This table lists the transverse speed of sound, density and shear modulus of 15 crystals that contain tellurium. All values were calculated with SevenNet-0 in SevenNet.

```
crystal,structure,transverse speed of sound (km/s),density (g/cm³),shear modulus (GPa)
ZnBe2Cd2Te5,R3m,1.587,5.406,13.61
Li2HgSiTe4,I-42m,1.321,5.049,8.81
ZnCd2TeSeS,Pmn2_1,1.642,5.148,13.87
La8TeSe2SO8,C2/m,2.499,6.101,38.11
ZnCd3Te2Se2,P3m1,1.442,5.405,11.25
CaMg2CdTe4,Cm,1.493,3.942,8.78
SrSn3Te4,Pm-3m,1.831,5.618,18.83
SnTe,rock salt,2.064,6.215,26.48
Li2SnTe3,Cc,1.216,4.362,6.45
La3YTe4O4,C2,2.130,6.424,29.15
K2In2TeSO2,Pmm2,1.238,3.766,5.77
CdSn2Te2Se,P3m1,1.493,6.417,14.30
Mg4TeSeS2,R3m,2.458,2.861,17.28
CaMg3Te8,R-3,1.136,4.992,6.44
Cd2TeSe,P-4m2,1.344,5.417,9.79
```

- Compare the transverse speed of sound with the shear modulus. On the whole, a higher transverse speed of sound comes with a higher shear modulus.
- The tendency does not always hold. For CaMg2CdTe4 the transverse speed of sound is 1.493 km/s, for Cd2TeSe it is 1.344 km/s. The shear modulus of CaMg2CdTe4 is 8.78 GPa, which is lower than the 9.79 GPa of Cd2TeSe.
- The mean transverse speed of sound is 1.959 km/s for the 4 crystals that contain sulfur. It is 1.551 km/s for all the others.
- A similar transverse speed of sound does not mean a similar shear modulus. La8TeSe2SO8 and Mg4TeSeS2 show this: 2.499 km/s and 2.458 km/s for the transverse speed of sound, but 38.11 GPa and 17.28 GPa for the shear modulus.